This table contains calculated minimum direct gaps for 11 crystals of two elements. Method: r2SCAN+SOC. Program: VASP 6.6.1. Lattice parameters and atomic positions come from an earlier relaxation with PBE. Mean atomic mass: obtained from the formula, not computed.

```
crystal    structure  mean atomic mass (u)  minimum direct gap (eV)
KF         rock salt                    29                     6.60
TiC      zinc blende                    30                     0.68
GaP         wurtzite                    50                     1.62
ZrC      zinc blende                    52                     0.68
SiGe7           Pmm2                    67                     0.29
GaAs        wurtzite                    72                     0.51
InP         wurtzite                    73                     0.91
InP      zinc blende                    73                     0.85
AlSb     zinc blende                    74                     1.60
MgTe        wurtzite                    76                     2.79
GeTe             R3m                   100                     0.79
```

SiGe7 has the smallest minimum direct gap in the table, at 0.29 eV. The largest minimum direct gap, 6.60 eV, is found for KF. Between mean atomic mass and minimum direct gap there is no evident correlation here.